## Table of transverse speed of sound, Young's modulus and maximum zone-centre phonon frequency without LO shift for crystals of three elements

We calculated the transverse speed of sound, Young's modulus and maximum zone-centre phonon frequency without LO shift of 9 crystals of three elements with GAM, using VASP 6.6.1. The table collects the results.

```
crystal   structure  transverse speed of sound (km/s)  Young's modulus (GPa)  max. phonon at Γ, no LO shift (cm⁻¹)
IrGeP        Pmn2_1                               3.3                    266                                446.27
SrCa2Se3      P-3m1                               2.7                     69                                230.97
Mg6Se5S        C2/m                               3.1                     89                                310.50
SrCa2Te3      P-3m1                               2.2                     50                                199.43
Al2CoNi     Heusler                               4.0                    241                                348.58
NiPt2Sn      P4/mmm                               2.4                    226                                209.27
TaAl3Ni2     P4/mmm                               3.5                    238                                352.32
SrRhAs     P6_3/mmc                               2.0                     63                                195.54
AgPN2         I-42d                               3.8                    223                               1097.84
```

Crystals with a higher transverse speed of sound mostly have a higher maximum zone-centre phonon frequency without LO shift too. Al2CoNi and IrGeP go against this. Al2CoNi has the higher transverse speed of sound, 4.0 km/s to 3.3 km/s, while its maximum zone-centre phonon frequency without LO shift of 348.58 cm⁻¹ is lower than the 446.27 cm⁻¹ of IrGeP.

Split the table: 3 crystals contain strontium. Their mean transverse speed of sound is 2.3 km/s, against 3.4 km/s for the rest. The transverse speed of sound ranges from 2.0 km/s for SrRhAs up to 4.0 km/s for Al2CoNi.